**Crystals of space group P-4m2: bulk modulus and minimum optical phonon frequency**

The table lists the bulk modulus and minimum optical phonon frequency of 11 crystals of space group P-4m2, calculated with PBE in VASP.

| crystal | bulk modulus (GPa) | min. optical phonon at Γ (cm⁻¹) |
|---|---|---|
| Ge3C | 89.94 | 95.50 |
| Ge3Sn | 51.03 | 64.29 |
| Cd2SeS | 49.42 | 46.52 |
| HgZnTe2 | 38.14 | 29.72 |
| Hg4Te3S | 37.11 | 11.52 |
| In2SbAs | 42.04 | 44.24 |
| Hg2SeS | 46.13 | 20.87 |
| CdPbAs2 | 42.30 | 36.63 |
| In2AsN | 72.86 | 67.93 |
| Ga2SbAs | 51.19 | 59.98 |
| GePb2C | 48.58 | 39.56 |

Ge3C has the highest bulk modulus in the table (89.94 GPa) and Hg4Te3S the lowest (37.11 GPa). There is a general tendency for the minimum optical phonon frequency to increase with the bulk modulus.

The tendency does not hold for Hg2SeS and In2SbAs. Although Hg2SeS has the higher bulk modulus of the two (46.13 GPa, 42.04 GPa), its minimum optical phonon frequency of 20.87 cm⁻¹ is lower than the 44.24 cm⁻¹ of In2SbAs. Averaged over the 3 crystals that contain germanium, the bulk modulus is 63.18 GPa, against 47.40 GPa for the rest.